Calculated transverse speed of sound and Young's modulus for crystals that contain selenium

We start from 16 crystals that contain selenium. For each of them the table gives the transverse speed of sound and Young's modulus, calculated at the PBEsol level with VASP 6.6.1.

```
crystal     structure  transverse speed of sound (km/s)  Young's modulus (GPa)
In2Se2S          Imm2                               1.6                     33
Mg2TeSe            Cm                               1.9                     34
InCd2AuSe4      I-42m                               1.4                     36
Mg2CdTe2Se       P3m1                               1.8                     36
Hg4Se3S          P3m1                               1.3                     39
MgHg3Se2S2        R3m                               1.5                     41
K4Li4SeS3        I4mm                               2.8                     45
Zn3CdTe3Se       Pmm2                               1.9                     57
Ba3SeS2         P-3m1                               2.3                     63
Zn2TeSe          P3m1                               2.1                     66
Zn4TeSeS2       P-42m                               2.4                     76
AuIrSe2          R-3m                               1.7                     80
GeSe              R3m                               2.4                     83
Sc3PbSe4        Pm-3m                               2.4                     95
Bi4TeSeO4        Cmmm                               2.0                     97
RuSe2            Pa-3                               3.5                    254
```

In most cases, the crystal with the higher Young's modulus also has the higher transverse speed of sound. Bi4TeSeO4 and K4Li4SeS3 go against this. The Young's modulus is higher for Bi4TeSeO4 (97 GPa) than for K4Li4SeS3 (45 GPa), whereas the transverse speed of sound of Bi4TeSeO4, 2.0 km/s, is lower than that of K4Li4SeS3, 2.8 km/s. A second exception is MgHg3Se2S2 compared with Mg2TeSe: the Young's modulus of MgHg3Se2S2 is higher (41 GPa against 34 GPa), yet its transverse speed of sound is lower (1.5 km/s against 1.9 km/s). The transverse speed of sound ranges from 1.3 km/s for Hg4Se3S to 3.5 km/s for RuSe2.